# Results for crystals of four elements: mean nearest-neighbour distance, Young's modulus, transverse speed of sound and elastic constant C12

Calculations with PET-MAD-S 1.6+D3(BJ), carried out in UPET, provide the mean nearest-neighbour distance, Young's modulus, transverse speed of sound and elastic constant C12 of the 10 crystals of four elements listed below.

| crystal | structure | mean nearest-neighbour distance (Å) | Young's modulus (GPa) | transverse speed of sound (km/s) | C12 (GPa) |
|---|---|---|---|---|---|
| Zn2Cd3Te3S2 | R3m | 2.5591 | 34.8 | 1.521 | 36.0 |
| CdHgSeS | P3m1 | 2.5698 | 40.0 | 1.495 | 45.3 |
| CdCu2SiSe4 | I-42m | 2.3654 | 63.2 | 2.068 | 60.7 |
| AlGa2InSb4 | P3m1 | 2.6687 | 66.5 | 2.217 | 33.5 |
| AlInSbAs | P3m1 | 2.5462 | 66.7 | 2.281 | 41.9 |
| Zn3CdSeS3 | P3m1 | 2.3522 | 70.1 | 2.368 | 52.2 |
| Al3GaSbAs3 | R3m | 2.4695 | 90.4 | 2.889 | 40.1 |
| Ga3In3WO12 | R3 | 1.9390 | 139.0 | 2.656 | 109.2 |
| Sc3Ga3WO12 | R3 | 1.9217 | 195.0 | 3.577 | 97.2 |
| Y2ScInN4 | I-4m2 | 2.3059 | 287.5 | 4.351 | 88.8 |

As a rule, though not without exceptions, the crystals with the larger mean nearest-neighbour distance are those with the lower elastic constant C12. One exception is CdHgSeS, compared with Al3GaSbAs3. Although the mean nearest-neighbour distance of CdHgSeS is larger (2.5698 Å against 2.4695 Å), its elastic constant C12 (45.3 GPa) is higher than that of Al3GaSbAs3 (40.1 GPa). The 3 crystals that contain antimony have a mean elastic constant C12 of 38.5 GPa, compared with 69.9 GPa for the remaining crystals. At 109.2 GPa, the elastic constant C12 of Ga3In3WO12 is the highest in this set. That of AlGa2InSb4, at 33.5 GPa, is the lowest.